Listed below are the formation energy and mean nearest-neighbour distance of 6 crystals that contain niobium. The values were calculated with the unnamed plane-wave code at the r2SCAN+SOC level. The mean atomic mass is not a calculated result but follows directly from the chemical formula.

| crystal | formation energy (eV/atom) | mean nearest-neighbour distance (Å) | mean atomic mass (u) |
|---|---|---|---|
| Nb3C2 (P-3m1) | -0.62 | 2.174 | 60.55 |
| Ti2Nb4C3 (P-3m1) | -0.65 | 2.170 | 55.93 |
| NbZn2 (cubic Laves) | -0.23 | 2.643 | 74.56 |
| Zr2Nb4C3 (P-3m1) | -0.62 | 2.224 | 65.57 |
| Nb5Mo3 (P4/mmm) | -0.11 | 2.775 | 94.05 |
| TiTa2NbN4 (Pmm2) | -1.38 | 2.201 | 69.84 |

As a general tendency, crystals whose mean atomic mass is higher also have a larger mean nearest-neighbour distance. This tendency is not followed by TiTa2NbN4 and Zr2Nb4C3. Although the mean atomic mass of TiTa2NbN4 is higher (69.84 u against 65.57 u), its mean nearest-neighbour distance of 2.201 Å is smaller than the 2.224 Å of Zr2Nb4C3. The largest mean nearest-neighbour distance is found for Nb5Mo3 (2.775 Å), the smallest for Ti2Nb4C3 (2.170 Å).